Change in volume per atom and substitution energy of magnesium-doped crystals

Below are 17 magnesium-doped crystals, each with its change in volume per atom and substitution energy as calculated with SevenNet-l3i5 in SevenNet 0.13.0.

```
crystal     crystal structure                                                                defect  change in volume (%)  substitution energy (eV)
GaCuHg2Te4                I-4                                            Mg-doped, cell of 40 atoms                   1.5                    -1.252
GaCuTe2                 I-42d     Mg-doped, +2% biaxial strain in the (001) plane, cell of 32 atoms                   1.4                    -1.163
AuSn                NiAs type                                            Mg-doped, cell of 32 atoms                  -0.8                    -0.722
GaHO2                  Pmn2_1                                            Mg-doped, cell of 32 atoms                  -0.1                    -0.172
LiNbO2               P6_3/mmc                                            Mg-doped, cell of 32 atoms                   0.7                    -0.157
LiCl                rock salt                                            Mg-doped, cell of 54 atoms                  -0.7                    -0.139
Li2AgSn                 F-43m                                            Mg-doped, cell of 32 atoms                   0.8                     0.054
Ti2CdPb                  Pmmm                                            Mg-doped, cell of 32 atoms                   0.0                     0.094
In                      I-43m                                            Mg-doped, cell of 29 atoms                  -0.2                     0.107
Ti3Pd5                 P4/mmm                                            Mg-doped, cell of 32 atoms                   0.3                     0.125
MnB2                   P6/mmm                                            Mg-doped, cell of 24 atoms                   3.7                     0.397
NaScO2                   R-3m  Mg-doped, +4.5% biaxial strain in the (0001) plane, cell of 28 atoms                  -2.2                     0.783
AlN                 rock salt                                            Mg-doped, cell of 54 atoms                  -0.2                     1.084
Hf2Mn                   Fd-3m                                            Mg-doped, cell of 24 atoms                   2.9                     1.262
ScTiN2                   Pmmn                                            Mg-doped, cell of 32 atoms                   0.2                     1.719
CaH2CClO3                C2/m                                            Mg-doped, cell of 32 atoms                  -3.3                     2.063
Al2GaN3                  P3m1                                            Mg-doped, cell of 48 atoms                   1.1                     2.592
```

In this table the substitution energy and the change in volume per atom show no clear relation. The substitution energy ranges from -1.252 eV for Mg-doped GaCuHg2Te4 up to 2.592 eV for Mg-doped Al2GaN3. The 3 crystals that contain nitrogen have a mean substitution energy of 1.798 eV. The others average 0.091 eV. Defect energies refer to neutral defects, with atoms exchanged against the pure elements.